# Results for crystals that contain tellurium: density, Young's modulus and transverse speed of sound

The table below lists the density, Young's modulus and transverse speed of sound of 18 crystals that contain tellurium, all of which were calculated with PET-OMat-S+D3(BJ) in UPET 0.3.1.

```
crystal         structure  density (g/cm³)  Young's modulus (GPa)  transverse speed of sound (km/s)
MgZn2Cd3Hg2Te8         C2              6.1                   38.5                              1.54
ZnHg2Te3            I-4m2              7.2                   39.8                              1.44
Mg3Zn3TeSe5          P31m              4.3                   49.5                              2.06
Hg6TeS5              P31m              7.5                   32.6                              1.25
MnZnTe2                Cm              5.3                   33.0                              1.50
InBi2SbTe4Se2          Cm              7.2                   44.1                              1.54
MgMnTe2            Pmn2_1              4.4                   27.5                              1.51
Cd4TeSeS2              Cm              5.3                   37.1                              1.60
MgZnCd2Te4           P3m1              5.3                   35.1                              1.57
Zn6TeS5              P31m              4.5                   76.7                              2.54
InBi2SbTe3Se3          Cm              7.1                   44.5                              1.55
Cd4Te2SeS              Pm              5.5                   33.0                              1.47
Mg3Zn3Te2Se4           Cm              4.4                   47.1                              1.99
Hg4Te3Se             P3m1              7.8                   32.8                              1.24
MnCdTe2                Cm              5.4                   27.5                              1.35
CaSc2Te2Se2          P2/m              4.7                   69.9                              2.46
Sb4Te3S3             C2/m              5.7                   45.5                              1.78
ZnBe3Te2S2            R3m              4.5                  106.3                              3.08
```

As the Young's modulus becomes higher, the transverse speed of sound generally becomes higher as well, though a few crystals may depart from this pattern. Against this trend, ZnHg2Te3 combines a higher Young's modulus than MgMnTe2 (39.8 GPa versus 27.5 GPa) with a transverse speed of sound that is lower (1.44 km/s versus 1.51 km/s). The mean transverse speed of sound of the 4 crystals that contain mercury is 1.37 km/s. The crystals that remain have a mean transverse speed of sound of 1.86 km/s. Among these crystals, ZnBe3Te2S2 has the highest transverse speed of sound, at 3.08 km/s, while Hg4Te3Se has the lowest, at 1.24 km/s. Whether each of these crystals can be prepared is not something the calculations can answer, and a number of them exist only on paper.